### The volume per atom and formation energy of crystals that contain sulfur

For 10 crystals that contain sulfur we compute the volume per atom and formation energy with PET-OMAD-S, using UPET 0.3.1, and collect the results in the table below. The column of mean atomic masses follows from the formulas and owes nothing to the calculations.

```
crystal            mean atomic mass (u)  volume per atom (Å³)  formation energy (eV/atom)
BaS (rock salt)                    84.7                 31.94                      -2.111
Mg8SeS7 (P3m1)                     31.1                 22.97                      -1.392
Na4SnS4 (P-42_1c)                  37.7                 23.46                      -0.975
HfSnS4 (Imma)                      70.9                 22.67                      -0.970
MgBeS4 (P2_1/c)                    26.9                 15.98                      -0.741
CdZnS2 (I-42d)                     60.5                 21.79                      -0.726
Be5CdTe3S3 (P3m1)                  53.0                 19.47                      -0.537
AlGa2Cu3S6 (C2/m)                  45.8                 18.69                      -0.500
TaBiS2 (R-3m)                     113.5                 19.36                      -0.150
B2CS (R3m)                         16.4                  8.84                      -0.110
```

The formation energy spans a range from -2.111 eV/atom for BaS to -0.110 eV/atom for B2CS. As a rule, though not without exception, the crystals with the higher formation energy show the smaller volume per atom. Compare Be5CdTe3S3 with MgBeS4. The formation energy of Be5CdTe3S3 is higher (-0.537 eV/atom against -0.741 eV/atom), while its volume per atom is larger (19.47 Å³ against 15.98 Å³).